Table of band gap and effective electron mass for 8 crystals that contain fluorine. The calculations were done in FLEUR MaX-R8.1 with PBEsol. All geometries had been relaxed with r2SCAN before this step. For the mean atomic mass, the formula is all we need, so it isn't a result of the calculations.

| crystal | mean atomic mass (u) | band gap (eV) | electron mass (mₑ) |
|---|---|---|---|
| CaHgF4 (P4/mmm) | 53 | 2.4 | 0.49 |
| LiZnF3 (Pnma) | 26 | 4.1 | 0.54 |
| InF3 (R-3c) | 43 | 4.2 | 0.49 |
| AlF3 (ReO3 type) | 21 | 7.7 | 0.55 |
| CsPbIF2 (P4/mmm) | 101 | 2.0 | 0.23 |
| Ca2NF (P-3m1) | 28 | 1.6 | 0.35 |
| K2SiF6 (Fm-3m) | 24 | 7.6 | 0.56 |
| Ca2PF (P-3m1) | 33 | 0.4 | 0.21 |

The band gap of AlF3 is largest in the table at 7.7 eV, while that of Ca2PF is smallest at 0.4 eV. In most cases the crystal with the larger band gap also has the larger effective electron mass. Compare InF3 with LiZnF3: band gap is 4.2 eV and 4.1 eV, effective electron mass is 0.49 mₑ and 0.54 mₑ. So InF3 has the larger band gap but the smaller effective electron mass. On average, the band gap is 1.5 eV for the 3 crystals that contain calcium and 5.1 eV for the others.